Calculated band gaps of crystals that contain oxygen

Using VASP, the band gaps of 6 crystals that contain oxygen were calculated with TASK. The results are tabulated below. All structures had previously been relaxed using r2SCAN+D3(BJ). The mean atomic mass was obtained from the formula, not from the calculations.

```
crystal  structure  band gap (eV)  mean atomic mass (u)
SnSeO         P3m1          0.000                  71.2
SnO2     CdI2 type          3.659                  50.2
GeO2     CdI2 type          5.191                  34.9
RuO4          C2/c          2.908                  33.0
Si3GeO8      I-42m          5.739                  23.7
SiO2     CdI2 type          9.037                  20.0
```

The largest band gap in the table is found for SiO2 (9.037 eV), the smallest for SnSeO (0.000 eV). Crystals with a larger band gap mostly have a lower mean atomic mass.

Not all crystals follow this pattern. For SnO2, the band gap is 3.659 eV and thus larger than the 2.908 eV of RuO4, while the mean atomic mass of SnO2 (50.2 u) is higher than that of RuO4 (33.0 u). The band gap decreases steadily down the group in the series SiO2 9.037 eV, GeO2 5.191 eV, SnO2 3.659 eV, in which only one element is varied.